We calculated formation energy and density for 10 crystals of space group R-3m that contain chlorine. All values come from PET-MAD-S 1.6 calculations carried out in UPET.

```
crystal     formation energy (eV/atom)  density (g/cm³)
CsRbCl2                         -2.249            3.055
K4ScTaCl12                      -2.113            2.600
K4TaAlCl12                      -1.969            2.646
KClF2                           -1.797            2.702
Li4AgCl5                        -1.791            2.920
Tl2BrCl                         -1.137            6.177
Cs2Rb2PCl                       -0.930            3.043
Ag2ClF                          -0.910            6.357
CuAgCl2                         -0.530            5.405
AgAuCl2                         -0.254            7.355
```

The formation energy ranges from -2.249 eV/atom for CsRbCl2 to -0.254 eV/atom for AgAuCl2. In most pairs of crystals, the one with the higher formation energy also has the higher density. The comparison of KClF2 with CsRbCl2 runs against the tendency: the formation energy of KClF2 is higher (-1.797 eV/atom against -2.249 eV/atom), whereas its density is lower (2.702 g/cm³ against 3.055 g/cm³). Separating the table into crystals that contain potassium and those that do not gives mean formation energies of -1.960 eV/atom for the 3 in the first group and -1.114 eV/atom for the rest.